# On the volume per atom and density of crystals that contain zirconium

Calculations with OFR2 in VASP 6.6.1 yield the volume per atom and density of 11 crystals that contain zirconium, which the table collects. Unlike the other columns, the mean atomic mass is taken from the formula, not from the calculations.

```
crystal      structure  mean atomic mass (u)  volume per atom (Å³)  density (g/cm³)
ZrPb2           P2_1/m                168.54                 24.77           11.299
ZrHfPb4            P-1                183.09                 24.57           12.376
ZrTe         NiAs type                109.41                 23.53            7.721
ZrTeO           P4/nmm                 78.27                 19.83            6.556
Zr3Ti3SiGe2      P-62m                 65.62                 17.66            6.170
Zr2InN        P6_3/mmc                 77.82                 17.20            7.513
Zr3Al3PdRh2      P-62m                 74.10                 17.06            7.214
ZrTi2N            Cmmm                 50.24                 14.93            5.589
Zr4CN3          I4/mmm                 52.37                 12.18            7.138
ZrHfCN             R3m                 73.93                 12.16           10.097
ZrNbCN             R3m                 52.54                 11.62            7.508
```

With 24.77 Å³, ZrPb2 has the largest volume per atom of all, while the volume per atom of ZrNbCN, 11.62 Å³, is the smallest in the table. In most cases, where the mean atomic mass is higher, the volume per atom is larger too. Zr3Al3PdRh2 and Zr3Ti3SiGe2 depart from this pattern. The mean atomic mass is higher for Zr3Al3PdRh2 (74.10 u) than for Zr3Ti3SiGe2 (65.62 u), yet the volume per atom of Zr3Al3PdRh2, at 17.06 Å³, is smaller than the 17.66 Å³ found for Zr3Ti3SiGe2. Averaged over the 3 crystals that contain carbon, the volume per atom is 11.99 Å³. Over the remaining crystals it is 19.94 Å³.